**Computed density, lattice parameter a, lattice parameter b and band gap for crystals of space group P1**

The table lists the density, lattice parameter a, lattice parameter b and band gap of 7 crystals of space group P1, calculated with optB88-vdW in SIESTA 5.4.2.

```
crystal       density (g/cm³)  a (Å)  b (Å)  band gap (eV)
Ta2NbW3C5               13.72  5.386  5.422          0.000
W3Te4S2                  8.48  5.974  5.987          0.804
CdAg2HgAs2S6             5.28  6.679  6.678          1.124
YTaIBr7                  4.79  6.648  6.708          1.073
YTaBr7F                  4.58  6.291  6.409          1.431
YTaBr7Cl                 4.56  6.451  6.477          1.297
Mg4SiGe2SnN8             4.17  5.266  5.634          2.401
```

Among the crystals listed, CdAg2HgAs2S6 has the largest lattice parameter a (6.679 Å) and Mg4SiGe2SnN8 the smallest (5.266 Å). Crystals with a larger lattice parameter a tend to have a larger lattice parameter b as well.

The tendency does not hold for Ta2NbW3C5 and Mg4SiGe2SnN8. Although Ta2NbW3C5 has a larger lattice parameter a (5.386 Å, against 5.266 Å for Mg4SiGe2SnN8), its lattice parameter b of 5.422 Å is smaller than the 5.634 Å of Mg4SiGe2SnN8. Averaged over the 3 crystals that contain yttrium, the lattice parameter a is 6.463 Å. For the remaining crystals the mean is 5.826 Å.